Using VASP 6.6.1 and LDA, I worked out the volume per atom and degree of spin polarisation near the Fermi level of 6 crystals that contain dysprosium. The results are gathered in the table.

```
crystal      structure  volume per atom (Å³)  degree of spin polarisation (%)
DyAs         rock salt                  22.8                            97.30
DyNiSb    half-Heusler                  19.9                            96.98
DyY               R-3m                  28.5                            76.16
DyY            WC type                  28.8                            73.37
LaDyZnCd         F-43m                  24.7                            71.74
DyY          CsCl type                  29.2                            61.60
```

DyAs has the highest degree of spin polarisation near the Fermi level here (97.30 %), while DyY (CsCl type) sits at the other end with 61.60 %. As a rule of thumb, the degree of spin polarisation near the Fermi level and the volume per atom pull in opposite directions here: where the degree of spin polarisation near the Fermi level is higher, the volume per atom tends to be smaller. The tendency does not hold for DyAs compared with DyNiSb. Although the degree of spin polarisation near the Fermi level of DyAs is higher (97.30 % against 96.98 %), its volume per atom, 22.8 Å³, is larger than the 19.9 Å³ of DyNiSb.